In the table that follows, each of 7 crystals of space group P3m1 is listed with its density, formation energy and volume per atom, as calculated in GPAW 26.7.0 with PBEsol.

| crystal | density (g/cm³) | formation energy (eV/atom) | volume per atom (Å³) |
|---|---|---|---|
| K10Au2AsP3 | 3.1 | −0.390 | 32.0 |
| Al2BiAs | 5.2 | −0.096 | 27.2 |
| Cu2AuBr3 | 6.5 | −0.181 | 23.9 |
| BaGaSn4 | 6.8 | −0.339 | 27.8 |
| Ti2Nb3VN6 | 7.2 | −1.422 | 9.8 |
| AuPdSnSb | 10.6 | −0.337 | 21.3 |
| InAuPdSn | 10.7 | −0.380 | 20.8 |

- The volume per atom is largest for K10Au2AsP3, at 32.0 Å³, and smallest for Ti2Nb3VN6, at 9.8 Å³.
- There is a general tendency for the density to be lower in crystals whose volume per atom is larger, even if not every pair follows it.
- One exception is BaGaSn4 compared with Al2BiAs. Its volume per atom of 27.8 Å³ exceeds the 27.2 Å³ of Al2BiAs, while its density of 6.8 g/cm³ is higher than the 5.2 g/cm³ of Al2BiAs.
- Why is BaGaSn4 denser than Al2BiAs when its atoms have more room? The answer is the mass of those atoms. With a mean atomic mass of 114 u, against 84 u for Al2BiAs, the numerator in mean atomic mass over volume per atom grows by more than the denominator, and the density of BaGaSn4 comes out higher.

It should be kept in mind that such calculations cannot tell us whether every one of these crystals can be made. Some are known only on paper.